### Computed longitudinal speed of sound, elastic constant C13 and minimum optical phonon frequency of selected crystals of three elements

Below are the longitudinal speed of sound, elastic constant C13 and minimum optical phonon frequency of 17 crystals of three elements, each obtained from a PET-OMat-S calculation in UPET.

| crystal | structure | longitudinal speed of sound (km/s) | C13 (GPa) | min. optical phonon at Γ (cm⁻¹) |
|---|---|---|---|---|
| HfMo2N3 | P-3m1 | 6.3 | 250 | 107.5 |
| FeNi2Pd | P4/mmm | 5.4 | 134 | 145.9 |
| TiVC2 | P4/mmm | 10.0 | 131 | 291.9 |
| Fe6CoGe | P4/mmm | 5.3 | 122 | 125.0 |
| CuAgRu | P3m1 | 4.8 | 94 | 74.8 |
| Co2Ni4Pd | R-3m | 5.6 | 87 | 61.0 |
| Mn2Fe3Co | P3m1 | 6.0 | 70 | 84.4 |
| Ti3MoGe2 | P-3m1 | 5.7 | 65 | 109.5 |
| CdCuS2 | P-4m2 | 4.2 | 60 | 70.3 |
| Li7VO6 | R3 | 8.0 | 59 | 174.2 |
| GePb4C3 | P-4m2 | 3.5 | 50 | 39.8 |
| KNiO2 | I-42d | 4.6 | 44 | 97.9 |
| Mg5HgS6 | P3m1 | 5.1 | 38 | 28.9 |
| CaHgSn2 | P4/mmm | 2.8 | 25 | 45.1 |
| HgZnTe2 | P6_3mc | 3.0 | 23 | 19.5 |
| SrAsH | R3m | 3.8 | 21 | 108.5 |
| NaGaS2 | I4/mcm | 4.0 | 6 | 59.8 |

CaHgSn2 sits at the bottom in longitudinal speed of sound with 2.8 km/s. TiVC2 sits at the top with 10.0 km/s. In most cases, the longitudinal speed of sound is higher where the elastic constant C13 is higher. Compare Fe6CoGe and Li7VO6: elastic constant C13 122 GPa against 59 GPa, longitudinal speed of sound 5.3 km/s against 8.0 km/s. Despite the higher elastic constant C13, Fe6CoGe has the lower longitudinal speed of sound. Likewise, FeNi2Pd has a higher elastic constant C13 than Mn2Fe3Co (134 GPa, 70 GPa), and still its longitudinal speed of sound of 5.4 km/s is lower than the 6.0 km/s found for Mn2Fe3Co. Averaged over the 3 crystals that contain mercury, the longitudinal speed of sound is 3.6 km/s. Averaged over the others, it is 5.5 km/s.